Calculated Debye temperature, elastic constant C44 and mean nearest-neighbour distance for crystals that contain titanium

The table below lists the Debye temperature, elastic constant C44 and mean nearest-neighbour distance of 13 crystals that contain titanium. All values were calculated with r2SCAN in the unnamed code.

| crystal | elastic Debye temperature (K) | C44 (GPa) | mean nearest-neighbour distance (Å) |
|---|---|---|---|
| TiH2 (I4/mmm) | 439 | 20 | 1.9079 |
| Ti6AlNi (Pm-3) | 353 | 23 | 2.5105 |
| ZrTiCu (P4/nmm) | 321 | 44 | 2.7064 |
| Ti5Se4 (I4/m) | 356 | 62 | 2.5995 |
| TiW2 (CdI2 type) | 327 | 99 | 2.7208 |
| TiAlIrRu (P4mm) | 455 | 124 | 2.6106 |
| TiAlCo2 (P4/mmm) | 593 | 125 | 2.5172 |
| TiNbAlC (P-6m2) | 657 | 133 | 2.3162 |
| TiAl2Mo3C2 (P3m1) | 618 | 148 | 2.2699 |
| Ti2N (rutile) | 712 | 153 | 2.0717 |
| HfTi2C3 (P-3m1) | 724 | 190 | 2.2076 |
| HfTi2CN2 (P-3m1) | 711 | 194 | 2.1696 |
| Hf2TiCN2 (P-3m1) | 610 | 198 | 2.2252 |

- In this table, a larger mean nearest-neighbour distance mostly comes with a lower Debye temperature. We should read this as a tendency, since not every pair of crystals follows it.
- One exception is given by TiNbAlC and TiH2, with values of mean nearest-neighbour distance of 2.3162 Å and 1.9079 Å and values of Debye temperature of 657 K and 439 K. Here the crystal with the larger mean nearest-neighbour distance, TiNbAlC, has the higher Debye temperature.
- Among these crystals, the mean nearest-neighbour distance is largest for TiW2, where it reaches 2.7208 Å. It is smallest for TiH2, at 1.9079 Å.